Listed below are 15 lithium interstitials in crystals that contain oxygen with their defect formation energy and maximum gap near the Fermi level, all calculated with PBEsol in VASP.

| crystal | crystal structure | defect | defect formation energy (eV) | max. gap near the Fermi level (eV) |
|---|---|---|---|---|
| Li8PbO6 | R-3 | Li interstitial, cell of 31 atoms | -0.1 | 2.403 |
| SrSb2O6 | P-31m | Li interstitial, cell of 28 atoms | -0.8 | 2.886 |
| Ga2O3 | R-3c | Li interstitial, cell of 41 atoms | 0.7 | 2.703 |
| Li7SbO6 | R3 | Li interstitial, cell of 29 atoms | -0.2 | 2.825 |
| LaIO | P4/nmm | Li interstitial, cell of 25 atoms | 0.8 | 3.362 |
| Ta2O5 | Cmmm | Li interstitial, cell of 29 atoms | -1.4 | 2.239 |
| SiPb6O8 | P6_3mc | Li interstitial, cell of 31 atoms | -1.2 | 2.055 |
| Ba2LaTaO6 | R-3 | Li interstitial, cell of 31 atoms | 1.8 | 3.699 |
| SiGeO4 | C222_1 | Li interstitial, cell of 25 atoms | -0.4 | 3.884 |
| MgZn2CdO4 | Pm | Li interstitial, cell of 33 atoms | -0.5 | 0.668 |
| AlGaO3 | R3c | Li interstitial, cell of 41 atoms | 1.8 | 3.833 |
| Mg2SiO4 | Imma | Li interstitial, cell of 29 atoms | 2.6 | 4.671 |
| NaLiNb2O6 | R3 | Li interstitial, cell of 41 atoms | -0.8 | 2.597 |
| Hf2SiGeO8 | I-4 | Li interstitial, cell of 25 atoms | 1.6 | 3.704 |
| Si2N2O | Cmc2_1 | Li interstitial, cell of 31 atoms | 1.9 | 4.666 |

Crystals with a higher defect formation energy mostly have a larger maximum gap near the Fermi level as well, though not without exceptions. For the Li interstitial in Li8PbO6 (defect formation energy -0.1 eV, maximum gap near the Fermi level 2.403 eV) and the Li interstitial in SrSb2O6 (defect formation energy -0.8 eV, maximum gap near the Fermi level 2.886 eV), the tendency fails: the higher defect formation energy belongs to the Li interstitial in Li8PbO6, yet its maximum gap near the Fermi level is smaller. The Li interstitial in Mg2SiO4 has the highest defect formation energy in the table, at 2.6 eV, and the Li interstitial in Ta2O5 the lowest, at -1.4 eV.

Neutral defects only, with energies for atoms exchanged with the pure elements.